### Crystals of space group Imm2: effective electron mass and mean nearest-neighbour distance

We calculated the effective electron mass and mean nearest-neighbour distance of 12 crystals of space group Imm2 with PBEsol, using VASP. The results are given in the table.

| crystal | electron mass (mₑ) | mean nearest-neighbour distance (Å) |
|---|---|---|
| Al2Ga3N5 | 0.22 | 1.908 |
| SrZrAl2O6 | 1.17 | 1.955 |
| MgAl2Ga2CdO8 | 0.29 | 1.956 |
| BaSn2PbO6 | 0.52 | 2.175 |
| Si11Ge3 | 0.28 | 2.367 |
| Mg5ZnHg2Se4S4 | 0.14 | 2.461 |
| MgCd2S3 | 0.18 | 2.470 |
| Mg2HgSeS2 | 0.18 | 2.484 |
| Al6InSb5As2 | 0.10 | 2.608 |
| NaLi3AgBr2Cl3 | 0.42 | 2.631 |
| Al3In2Sb5 | 0.04 | 2.695 |
| Cd5Te4Se | 0.05 | 2.742 |

In general, a larger effective electron mass goes with a smaller mean nearest-neighbour distance, with some exceptions. For NaLi3AgBr2Cl3 and Mg5ZnHg2Se4S4 the order is not as expected. NaLi3AgBr2Cl3 has a larger effective electron mass (0.42 mₑ against 0.14 mₑ) and a larger mean nearest-neighbour distance (2.631 Å against 2.461 Å). BaSn2PbO6 and Al2Ga3N5 likewise depart from the trend. Of the two, BaSn2PbO6 has the larger effective electron mass (0.52 mₑ and 0.22 mₑ). The mean nearest-neighbour distance of BaSn2PbO6 (2.175 Å) is nonetheless larger than that of Al2Ga3N5 (1.908 Å). The mean nearest-neighbour distance is largest for Cd5Te4Se and smallest for Al2Ga3N5.